# Computed mean nearest-neighbour distance, electron affinity and ionisation energy of films that contain tin

For this part of the report, 7 films that contain tin were calculated with PBEsol in GPAW 26.7.0, and their mean nearest-neighbour distance, electron affinity and ionisation energy are given in the table.

| crystal | crystal structure | film | mean nearest-neighbour distance (Å) | electron affinity (eV) | ionisation energy (eV) |
|---|---|---|---|---|---|
| SnO2(110) | rutile | 10.1 Å | 2.0230 | 6.52 | 7.3 |
| Si4Ge2SnC3(11-20) | P3m1 | 3.5 Å | 1.9324 | 4.16 | 4.9 |
| Ge2SnSe3(010) | Cm | 4.0 Å | 2.5927 | 3.88 | 4.9 |
| GeSnTeSe(11-20) | R3m | 4.2 Å | 2.6582 | 3.93 | 4.7 |
| Si2GeSnC2(11-20) | P3m1 | 5.2 Å | 1.9571 | 4.48 | 4.6 |
| SnPb2Se3(11-20) | P-3m1 | 8.6 Å | 2.8032 | 3.76 | 4.5 |
| SnPb2S3(010) | Immm | 8.8 Å | 2.8240 | 3.62 | 4.2 |

I found that a larger electron affinity usually went together with a higher ionisation energy. This did not hold for Si2GeSnC2(11-20) and Ge2SnSe3(010). The electron affinity of Si2GeSnC2(11-20) was larger, 4.48 eV against 3.88 eV, yet its ionisation energy was lower, 4.6 eV against 4.9 eV.